Table: maximum atomic spin moment and maximum gap near the Fermi level for point defects in crystals that contain oxygen

This table holds the maximum atomic spin moment and maximum gap near the Fermi level for 10 point defects in crystals that contain oxygen. None of it is measured: the numbers were computed with r2SCAN+D3(BJ), using the unnamed plane-wave code.

```
crystal     crystal structure                                      defect  max. spin moment of an atom (μB)  max. gap near the Fermi level (eV)
NiO2                CdI2 type                  Cu-doped, cell of 27 atoms                             0.546                                0.23
Ta2O5                    Cmmm                   C-doped, cell of 28 atoms                             1.089                                1.22
GeO2                   rutile                   V-doped, cell of 24 atoms                             0.870                                1.23
Te6Br2O11                Cmcm                  Al-doped, cell of 38 atoms                             0.110                                2.95
K3TaO8                  I-42m                  Ti-doped, cell of 48 atoms                             0.111                                3.10
SiO2                     C2/c                   H-doped, cell of 36 atoms                             0.139                                3.51
Si3SnO8                  Immm  Si vacancy (site 1 of 2), cell of 47 atoms                             0.409                                4.38
ScTaO4                   P2/c                                      25% Hf                             0.160                                4.52
HfO2                   Pca2_1                                     6.25% Y                             0.102                                4.90
RbBe2BO3F2                R32                 F vacancy, cell of 35 atoms                             0.059                                4.94
```

- Of all the entries, the F vacancy in RbBe2BO3F2 has the largest maximum gap near the Fermi level, at 4.94 eV, and Cu-doped NiO2 has the smallest, at 0.23 eV.
- Crystals with a larger maximum gap near the Fermi level tend to have a smaller maximum atomic spin moment, though this is a tendency and not a strict rule.
- An exception to watch for is the Si vacancy in Si3SnO8. Its maximum gap near the Fermi level of 4.38 eV is above the 2.95 eV of Al-doped Te6Br2O11, and still its maximum atomic spin moment (0.409 μB) is larger than that of Al-doped Te6Br2O11 (0.110 μB).
- ScTaO4 with 25% Hf and Ti-doped K3TaO8 likewise do not follow the tendency. Although ScTaO4 with 25% Hf has the larger maximum gap near the Fermi level of the two (4.52 eV versus 3.10 eV), ScTaO4 with 25% Hf has a larger maximum atomic spin moment, with 0.160 μB versus 0.111 μB for Ti-doped K3TaO8.